# Comparison of crystals that contain gallium by calculated product of resistivity and mean free path, formation energy and Drude plasma energy

For 6 crystals that contain gallium, the product of resistivity and mean free path, formation energy and Drude plasma energy were calculated with PBEsol using the unnamed code, and the results are given in the table.

```json
[
  {"crystal": "GaIn2", "structure": "fluorite", "resistivity × mean free path (×10⁻¹⁶ Ω m²)": 8.30, "formation energy (eV/atom)": 0.050, "Drude plasma energy (eV)": 8.6},
  {"crystal": "LaGa", "structure": "Cmcm", "resistivity × mean free path (×10⁻¹⁶ Ω m²)": 25.17, "formation energy (eV/atom)": -0.589, "Drude plasma energy (eV)": 2.6},
  {"crystal": "Sc2GaC2", "structure": "I4/mmm", "resistivity × mean free path (×10⁻¹⁶ Ω m²)": 13.86, "formation energy (eV/atom)": -0.427, "Drude plasma energy (eV)": 4.3},
  {"crystal": "CaGaC", "structure": "P4/nmm", "resistivity × mean free path (×10⁻¹⁶ Ω m²)": 11.62, "formation energy (eV/atom)": 0.336, "Drude plasma energy (eV)": 4.1},
  {"crystal": "NbGaCo2", "structure": "P4/mmm", "resistivity × mean free path (×10⁻¹⁶ Ω m²)": 8.16, "formation energy (eV/atom)": -0.261, "Drude plasma energy (eV)": 5.3},
  {"crystal": "AlGaCo2", "structure": "P4/mmm", "resistivity × mean free path (×10⁻¹⁶ Ω m²)": 15.40, "formation energy (eV/atom)": -0.480, "Drude plasma energy (eV)": 4.1}
]
```

Values of the formation energy range from −0.589 eV/atom for LaGa to 0.336 eV/atom for CaGaC. Crystals with a higher formation energy tend to have a smaller product of resistivity and mean free path. One deviation is seen for CaGaC compared with NbGaCo2: the formation energy is higher for CaGaC (0.336 eV/atom) than for NbGaCo2 (−0.261 eV/atom), whereas the product of resistivity and mean free path of CaGaC (11.62 ×10⁻¹⁶ Ω m²) is larger than that of NbGaCo2 (8.16 ×10⁻¹⁶ Ω m²).